## Results for point defects in crystals that contain silicon: maximum gap near the Fermi level, change in volume per atom and distance to the site's neighbours

The table lists maximum gap near the Fermi level, change in volume per atom and distance to the site's neighbours for 9 point defects in crystals that contain silicon, calculated with PBEsol in the unnamed plane-wave code.

| crystal | crystal structure | defect | max. gap near the Fermi level (eV) | change in volume (%) | mean distance to neighbours (Å) |
|---|---|---|---|---|---|
| CdCuAgSiTe4 | I-4 | 12.5% Pb | 0.213 | 2.50 | 3.05 |
| Ag2SiTe3 | Cmc2_1 | Hg-doped, cell of 36 atoms | 0.254 | 1.13 | 2.84 |
| Si2N2O | Cmc2_1 | 8.33% Sb | 2.715 | 1.85 | 2.44 |
| Si5Ge6Sn | C2 | Ga-doped, cell of 48 atoms | 0.341 | -0.93 | 2.43 |
| Si5Ge7 | C2 | 20% Ga | 0.312 | 1.32 | 2.42 |
| ZrSiO4 | I4_1/amd | 25% Sc | 4.678 | -0.07 | 2.22 |
| Zn4SiSnO8 | I-4 | In-doped, cell of 28 atoms | 1.326 | 1.60 | 2.12 |
| Si5GeN8 | I-4 | 20% In | 2.135 | 9.97 | 2.04 |
| SiO2 | P4_2/mnm | Pt-doped, cell of 48 atoms | 2.974 | 2.40 | 1.94 |

Broadly, a crystal with a larger distance to the site's neighbours has a smaller maximum gap near the Fermi level. This does not hold for Si2N2O with 8.33% Sb and Si5Ge7 with 20% Ga. Although Si2N2O with 8.33% Sb has the larger distance to the site's neighbours (2.44 Å against 2.42 Å), its maximum gap near the Fermi level of 2.715 eV is larger than the 0.312 eV of Si5Ge7 with 20% Ga.

With 3.05 Å, CdCuAgSiTe4 with 12.5% Pb tops the table in distance to the site's neighbours. At the bottom is Pt-doped SiO2, with 1.94 Å. Similar distance to the site's neighbours, different maximum gap near the Fermi level: Si2N2O with 8.33% Sb has 2.44 Å and 2.715 eV, Ga-doped Si5Ge6Sn has 2.43 Å and 0.341 eV.